## Computed volume per atom and lattice parameter b for a set of crystals of space group Pmmm that contain gold

The following table gathers calculated values of the volume per atom and lattice parameter b for 7 crystals of space group Pmmm that contain gold. All of them come from PET-OMAD-S calculations carried out in UPET.

```
crystal     volume per atom (Å³)  b (Å)
Cd3Ni3Au2                   15.1  3.991
Ag3AuPd3Sb                  16.3  4.141
LiYAuP2                     16.6  3.819
In3Ag12Au                   17.4  5.826
Al3GaAu2                    18.7  4.016
Ba2AuSbS4                   28.0  5.302
Ba2AuSbSe4                  30.2  5.933
```

The lattice parameter b is largest for Ba2AuSbSe4 (5.933 Å) and smallest for LiYAuP2 (3.819 Å). The lattice parameter b and the volume per atom broadly go together: where the lattice parameter b is larger, the volume per atom is usually larger as well. Compare Cd3Ni3Au2 with LiYAuP2. Although Cd3Ni3Au2 has the larger lattice parameter b (3.991 Å versus 3.819 Å), its volume per atom of 15.1 Å³ is smaller than that of LiYAuP2, which is 16.6 Å³.